Crystals of space group Cmmm: minimum direct gaps

For 10 crystals of space group Cmmm, the minimum direct gaps were calculated with PBE. The calculations were run in SIESTA 5.4.2, and the results are collected in the table. Prior to these calculations, the structures were relaxed with PBEsol. Mean atomic masses are taken from the formulas and are not results of the calculations.

| crystal | minimum direct gap (eV) | mean atomic mass (u) |
|---|---|---|
| ZrHfO4 | 3.6 | 55.6 |
| YAl7N8 | 3.2 | 24.4 |
| Sr3ZrSn2O9 | 2.9 | 49.0 |
| YTlBr4 | 2.8 | 102.2 |
| ZrTiO4 | 2.3 | 33.8 |
| Nb2O5 | 2.2 | 38.0 |
| LiLa4AuO8 | 1.7 | 63.4 |
| Hf2SiGeO8 | 1.5 | 48.8 |
| SiGeSn2O8 | 1.2 | 38.8 |
| GeSnO4 | 0.7 | 42.6 |

The largest minimum direct gap in the table is found for ZrHfO4 (3.6 eV), the smallest for GeSnO4 (0.7 eV). When the minimum direct gap and the mean atomic mass are compared across the table, no consistent relation is found.

Calculations of this kind do not show whether all of these crystals can be made. Some of them exist only on paper.